Minimum direct gaps in crystals that contain sulfur, computed values

For 10 crystals that contain sulfur, minimum direct gaps were computed using G0W0@PBE in VASP, and the results are collected below. The crystal structures were relaxed beforehand with rev-vdW-DF2. The column for mean atomic mass is taken from the formula of each crystal.

```
crystal           minimum direct gap (eV)  mean atomic mass (u)
SnPbTeS (Pmn2_1)                      0.8                   121
Sn2SeS (P2_1/m)                       1.1                    87
Sn2SeS (Pmn2_1)                       1.1                    87
Mo2TeSeS2 (P3m1)                      1.6                    77
Zr3Se5S (P3m1)                        1.7                    78
NbReW2S8 (Pmm2)                       1.8                    75
W2SeS3 (P3m1)                         1.9                    90
PtSn2SeS5 (P3m1)                      1.9                    75
HfSn2SeS5 (P3m1)                      1.9                    73
MoS2 (R3m)                            2.3                    53
```

Of all entries, MoS2 has the largest minimum direct gap (2.3 eV) and SnPbTeS the smallest (0.8 eV). Broadly, where the mean atomic mass is higher, the minimum direct gap is smaller. Compare W2SeS3 with Mo2TeSeS2. The mean atomic mass of W2SeS3 is 90 u, that of Mo2TeSeS2 77 u, and yet the minimum direct gap of W2SeS3 (1.9 eV) is larger than that of Mo2TeSeS2 (1.6 eV). Averaged over the 5 crystals that contain tin, the minimum direct gap is 1.4 eV, against 1.9 eV for the rest.